# Calculated gap between filled and empty levels and maximum shift of a host atom of hydrogen vacancies in crystals that contain hydrogen

This table holds the gap between filled and empty levels and maximum shift of a host atom for 18 hydrogen vacancies in crystals that contain hydrogen. None of it is measured: the numbers were computed with r2SCAN, using VASP.

```
crystal    crystal structure                                                    defect  gap between filled and empty levels (eV)  max. shift of a host atom (Å)
LiH2N                    I-4                 H vacancy (site 2 of 2), cell of 31 atoms                                      1.63                           1.13
KCuH3                 I4/mcm                 H vacancy (1-fold site), cell of 29 atoms                                      0.00                           0.48
MnH4Cl2O2               C2/m                               H vacancy, cell of 35 atoms                                      0.74                           0.42
NaHO                  P2_1/m                               H vacancy, cell of 23 atoms                                      1.35                           0.39
KPH2SO3                   Cm                               H vacancy, cell of 31 atoms                                      0.07                           0.37
CaMg3H8                 Immm  H vacancy (next to 1 Ca, 1 H and 2 Mg), cell of 23 atoms                                      0.45                           0.19
CaGaGeH                 P3m1                               H vacancy, cell of 35 atoms                                      0.00                           0.14
LiHO                       –                        H vacancy, sheet, cell of 23 atoms                                      1.99                           0.13
Li2PtH4               I4/mmm                               H vacancy, cell of 27 atoms                                      0.63                           0.13
LaYH6O6                  P-6                 H vacancy (site 2 of 2), cell of 27 atoms                                      1.10                           0.12
NaLiSiH6               F-43m                               H vacancy, cell of 35 atoms                                      0.41                           0.12
Mg2FeH6                Fm-3m                               H vacancy, cell of 35 atoms                                      1.05                           0.11
RbH                rock salt                               H vacancy, cell of 31 atoms                                      0.82                           0.10
KH                 rock salt                               H vacancy, cell of 31 atoms                                      0.93                           0.09
NaHS                  P2_1/m                               H vacancy, cell of 35 atoms                                      0.70                           0.09
Sr2FeH6                Fm-3m                               H vacancy, cell of 35 atoms                                      1.29                           0.06
NaH                rock salt                               H vacancy, cell of 53 atoms                                      1.26                           0.05
CsCaH3      cubic perovskite                               H vacancy, cell of 39 atoms                                      0.79                           0.03
```

Do not look for a trend between the maximum shift of a host atom and the gap between filled and empty levels here, because the table does not show one. The maximum shift of a host atom ranges from 0.03 Å for the H vacancy in CsCaH3 up to 1.13 Å for the H vacancy in LiH2N.